Listed here are 7 crystals of space group P4/mbm and their lattice parameter c and band gap, each value calculated by SIESTA 5.4.2 with BLYP.

| crystal | c (Å) | band gap (eV) |
|---|---|---|
| Zr2InCo2 | 3.29 | 0.0 |
| Cs2HI | 4.43 | 3.2 |
| NaTaO3 | 4.01 | 2.2 |
| LiTaO3 | 3.97 | 2.3 |
| Cs2IF | 4.25 | 3.0 |
| Zr2InAu2 | 3.61 | 0.0 |
| Zr2InNi2 | 3.36 | 0.0 |

Crystals with a larger lattice parameter c mostly have a larger band gap, with some exceptions. Compare NaTaO3 and LiTaO3. NaTaO3 has a larger lattice parameter c (4.01 Å vs 3.97 Å), but its band gap is smaller: 2.2 eV vs 2.3 eV. Crystals that contain indium (3 of them) average 0.0 eV in band gap. The others average 2.7 eV.